Computed volume per atom and density in crystals that contain bismuth

For 16 crystals that contain bismuth I calculated the volume per atom and density with PBE, using VASP, and the following table sets out the results. The mean atomic mass is taken from the formula, so it is not a calculated result like the rest of the table.

```
crystal    structure  mean atomic mass (u)  volume per atom (Å³)  density (g/cm³)
Bi3H8           P4mm                    58                  18.2             5.28
Bi2S3           P2/m                   103                  26.9             6.35
Si2Bi2Te       P-3m1                   120                  30.3             6.58
BiTe4         I4/mmm                   144                  35.3             6.77
Pb2Bi         rutile                   208                  44.3             7.79
InBiO4           P-1                    65                  13.7             7.86
Bi2Te2O        P-3m1                   138                  27.8             8.22
InBiO2          P3m1                    89                  17.2             8.60
RbBi3     Cu3Au type                   178                  34.1             8.66
Bi3O       ReO3 type                   161                  30.8             8.67
MnRhBi3         Cmmm                   157                  25.5            10.22
BiN             Amm2                   111                  17.2            10.76
Lu3Bi          Fm-3m                   183                  27.9            10.94
MoBi       rock salt                   152                  23.0            10.99
W2BiN4        I4/mmm                    90                  11.8            12.71
AuBi       rock salt                   203                  26.2            12.85
```

As a rough rule, the larger the volume per atom, the higher the mean atomic mass, with some exceptions. Compare BiTe4 and AuBi. The volume per atom is 35.3 Å³ for BiTe4 and 26.2 Å³ for AuBi, the mean atomic mass 144 u and 203 u. Here the crystal with the larger volume per atom has the lower mean atomic mass, contrary to the trend. Another exception I want to point out is Si2Bi2Te against MnRhBi3: Si2Bi2Te has the larger volume per atom (30.3 Å³ versus 25.5 Å³), but its mean atomic mass of 120 u is lower than the 157 u of MnRhBi3. If we sort the table by volume per atom, W2BiN4 comes at one end with 11.8 Å³ and Pb2Bi at the other with 44.3 Å³.